For 10 films that contain silicon, we calculated the electron affinity, band gap and ionisation energy with HSE06, using VASP, and the results are collected in the table below. Before these calculations, the structures had been relaxed with PBEsol.

| crystal | crystal structure | film | electron affinity (eV) | band gap (eV) | ionisation energy (eV) |
|---|---|---|---|---|---|
| SiGe3(10-10) | P6_3mc | 13.7 Å, H-capped | 3.4 | 1.35 | 4.8 |
| TiPtSi(010) | Pnma | 3.8 Å | 4.3 | 0.22 | 4.6 |
| SiGe3Sn2(010) | Cm | 8.4 Å, H-capped | 3.2 | 1.68 | 4.9 |
| Si3SO5(110) | – | 11 Å, S at the surface | 3.6 | 4.31 | 7.9 |
| LaTaSi2O8(100) | I-4m2 | 10.3 Å | 3.5 | 4.59 | 8.1 |
| Si2Ge3Sn(100) | I-4m2 | 4.1 Å, H-capped | 2.9 | 2.20 | 5.1 |
| SiGe3F(010) | – | 13 Å, H-capped, F at the surface | 6.6 | 0.93 | 7.6 |
| SiC(110) | zinc blende | 10.8 Å, H-capped | 3.0 | 2.75 | 5.7 |
| SiGe5(100) | Imm2 | 4.0 Å, H-capped | 2.6 | 2.79 | 5.4 |
| Sc2TiSiO7(010) | Cm | 8.7 Å | 1.8 | 5.65 | 7.5 |

Crystals with a larger band gap tend to have a higher ionisation energy as well. Compare Si2Ge3Sn(100) with SiGe3F(010). The band gap is larger for Si2Ge3Sn(100) (2.20 eV against 0.93 eV), but the ionisation energy of Si2Ge3Sn(100) is lower (5.1 eV against 7.6 eV). Another case that runs against the trend involves Sc2TiSiO7(010) and Si3SO5(110). Although the band gap of Sc2TiSiO7(010) is larger (5.65 eV versus 4.31 eV), its ionisation energy (7.5 eV) is lower than that of Si3SO5(110) (7.9 eV). The values of the ionisation energy span from 4.6 eV, found for TiPtSi(010), to 8.1 eV, found for LaTaSi2O8(100). Averaged over the 3 crystals that contain oxygen, the ionisation energy is 7.8 eV, compared with 5.4 eV for the remaining ones.